### Aluminium vacancies: maximum shift of a host atom and maximum atomic spin moment

The table below lists the maximum shift of a host atom and maximum atomic spin moment of 9 aluminium vacancies, all calculated with r2SCAN in the unnamed code.

| crystal | crystal structure | defect | max. shift of a host atom (Å) | max. spin moment of an atom (μB) |
|---|---|---|---|---|
| Al4CdP4Se | R3m | Al vacancy (site 4 of 4), cell of 39 atoms | 0.29 | 0.17 |
| MgAlInO4 | R3m | Al vacancy, cell of 27 atoms | 0.36 | 0.66 |
| YAlO3 | R32 | Al vacancy, cell of 39 atoms | 1.12 | 0.43 |
| Al2O3 | R-3 | Al vacancy (site 1 of 3), cell of 69 atoms | 0.15 | 0.32 |
| Al3GaO6 | Cm | Al vacancy (site 2 of 3), cell of 29 atoms | 0.15 | 0.74 |
| Sr2AlMoO6 | Fm-3m | Al vacancy, cell of 39 atoms | 0.13 | 0.28 |
| TaNbAl2O8 | Pnc2 | Al vacancy (site 2 of 2), cell of 47 atoms | 0.27 | 0.69 |
| AlGaO3 | R3c | Al vacancy, cell of 39 atoms | 0.34 | 0.53 |
| NbAlCo2 | Heusler | Al vacancy, cell of 31 atoms | 0.05 | 1.12 |

Looking at the maximum shift of a host atom, the two ends of the range are the Al vacancy in YAlO3 at 1.12 Å and the Al vacancy in NbAlCo2 at 0.05 Å. Knowing the maximum atomic spin moment of a crystal in this table does not say much about its maximum shift of a host atom.